### A table of calculated effective electron mass and formation energy for crystals that contain zirconium

Calculations with PBE in VASP 6.6.1 gave the effective electron mass and formation energy for 14 crystals that contain zirconium, which are tabulated below.

| crystal | structure | electron mass (mₑ) | formation energy (eV/atom) |
|---|---|---|---|
| CaZrAl2O6 | I-42m | 1.2 | -3.04 |
| ZrSi5C6 | P31m | 0.6 | -0.18 |
| Mg2ZrSnS6 | R3 | 0.4 | -1.08 |
| Sr2CaZr2O7 | I4mm | 0.5 | -3.17 |
| Ba4ZrHf2TiO12 | I4mm | 0.8 | -3.28 |
| ZrSn2Pb3O9 | Cmm2 | 0.5 | -1.76 |
| Zr2HfSiO8 | Cmm2 | 1.0 | -3.15 |
| ZrSi6C7 | I-4m2 | 1.5 | -0.15 |
| ZrHf2TiO8 | C222 | 0.9 | -3.40 |
| Sr4ZrTi3O12 | Im-3m | 0.6 | -3.18 |
| ZrSnSe2S2 | C2 | 0.7 | -0.70 |
| Zr2HfSiO8 | Pmm2 | 0.4 | -2.96 |
| Zr5SnN8 | R-3m | 0.4 | -1.19 |
| ZrHfGe2O8 | C2/m | 0.3 | -2.48 |

We found no systematic connection between the formation energy and the effective electron mass here.